## Distance to the site's neighbours and change in volume per atom, point defects in crystals that contain antimony

Calculated distance to the site's neighbours and change in volume per atom for 12 point defects in crystals that contain antimony. Method LDA, program VASP.

```
crystal      crystal structure                                                              defect  mean distance to neighbours (Å)  change in volume (%)
Li3Sb                 P6_3/mmc                                                            16.7% Mg                            2.966                  7.69
Nb3Sb                 P4_2/mmc                     25% Pb, −2.4% biaxial strain in the (001) plane                            2.910                  0.83
In3SbP2                   P3m1                                          Te-doped, cell of 24 atoms                            2.870                  3.50
AlSb                     I-4m2                   6.25% Sn, −1.5% biaxial strain in the (001) plane                            2.825                  1.10
AlGa3Sb2As2               P3m1                                          Te-doped, cell of 32 atoms                            2.689                  0.53
ZnSnSb2                  I-42d                                                              25% Al                            2.658                 −2.68
TaNb5Sb6                    Cm                                                            5.56% Si                            2.631                 −1.10
AlIn6Sb3As4               Imm2                                                              25% Si                            2.620                 −0.59
AlGaBiSb                   R3m                                          Se-doped, cell of 28 atoms                            2.609                 −0.43
Al3Ga2Sb5                  R3m                                          Sn-doped, cell of 30 atoms                            2.603                 −0.04
AlGaSbAs                  P3m1  Se-doped, −2% biaxial strain in the (0001) plane, cell of 36 atoms                            2.513                  0.01
AlInSbP                     Pm                                                              25% Ge                            2.512                 −3.08
```

Range of change in volume per atom: from −3.08 % for AlInSbP with 25% Ge to 7.69 % for Li3Sb with 16.7% Mg. In most rows a larger change in volume per atom goes with a larger distance to the site's neighbours. Se-doped AlGaSbAs and ZnSnSb2 with 25% Al go against the trend. Change in volume per atom: 0.01 % and −2.68 %. Distance to the site's neighbours: 2.513 Å and 2.658 Å, so the distance to the site's neighbours of Se-doped AlGaSbAs is smaller.